Calculated maximum zone-centre phonon frequency without LO shift, formation energy, longitudinal speed of sound and volume per atom for crystals of space group Pnma

Below, maximum zone-centre phonon frequency without LO shift, formation energy, longitudinal speed of sound and volume per atom for 9 crystals of space group Pnma. All of it was calculated in MACE at the MACE-MPA-0+D3(BJ) level.

<table>
<tr><th>crystal</th><th>max. phonon at Γ, no LO shift (cm⁻¹)</th><th>formation energy (eV/atom)</th><th>longitudinal speed of sound (km/s)</th><th>volume per atom (Å³)</th></tr>
<tr><td>LaLuSe3</td><td>207.0</td><td>−2.0132</td><td>3.77</td><td>26.4</td></tr>
<tr><td>Zn2BrN</td><td>659.9</td><td>−0.4924</td><td>4.01</td><td>18.1</td></tr>
<tr><td>Y2Se2O</td><td>470.9</td><td>−2.6044</td><td>4.45</td><td>21.4</td></tr>
<tr><td>ScTa3O9</td><td>888.9</td><td>−3.1367</td><td>4.79</td><td>11.3</td></tr>
<tr><td>Lu3NbO7</td><td>893.6</td><td>−3.5660</td><td>5.34</td><td>12.7</td></tr>
<tr><td>Y3NbO7</td><td>857.6</td><td>−3.5057</td><td>6.53</td><td>13.4</td></tr>
<tr><td>Al2SnO5</td><td>952.9</td><td>−2.6093</td><td>6.75</td><td>11.8</td></tr>
<tr><td>Al2GeO5</td><td>1026.8</td><td>−2.7174</td><td>8.11</td><td>11.2</td></tr>
<tr><td>MgGeO3</td><td>729.6</td><td>−2.3010</td><td>8.31</td><td>9.3</td></tr>
</table>

A higher longitudinal speed of sound usually comes with a smaller volume per atom here, with some exceptions. Compare Y3NbO7 and ScTa3O9. The longitudinal speed of sound of Y3NbO7 is higher (6.53 km/s against 4.79 km/s), but its volume per atom is larger (13.4 Å³ against 11.3 Å³). The highest longitudinal speed of sound belongs to MgGeO3, at 8.31 km/s, and the lowest longitudinal speed of sound to LaLuSe3, at 3.77 km/s.